### Results for crystals of space group Pm: band gap and effective electron mass

The following table gives calculated values for 8 crystals of space group Pm: the band gap and effective electron mass, obtained with r2SCAN+rVV10 in VASP. The structures used here come from an earlier relaxation with r2SCAN. Unlike the other columns, the mean atomic mass comes from the formula alone and was not calculated.

| crystal | band gap (eV) | mean atomic mass (u) | electron mass (mₑ) |
|---|---|---|---|
| Zr2SbAs3S12 | 1.2 | 50.8 | 0.856 |
| Zr2As3PS12 | 1.4 | 45.7 | 0.870 |
| Ba2SrTi3O9 | 2.4 | 43.3 | 0.731 |
| HfSiGe2O8 | 2.5 | 40.0 | 0.453 |
| SiGe2SnO8 | 2.6 | 35.0 | 0.281 |
| Si2SnN4 | 2.6 | 33.0 | 0.385 |
| ScAlGa2N4 | 3.2 | 33.4 | 0.282 |
| Si4GeSnN8 | 3.3 | 29.7 | 0.419 |

No crystal in the table has a band gap above that of Si4GeSnN8, which is 3.3 eV, and none has one below that of Zr2SbAs3S12, which is 1.2 eV. On the whole, the mean atomic mass and the band gap move in opposite directions: where the mean atomic mass is higher, the band gap is mostly smaller. Not every pair follows the tendency. ScAlGa2N4 has the higher mean atomic mass (33.4 u, compared with 33.0 u for Si2SnN4), yet its band gap is larger (3.2 eV, compared with 2.6 eV). Averaged over the 3 crystals that contain nitrogen, the band gap comes to 3.0 eV, compared with 2.0 eV for the rest.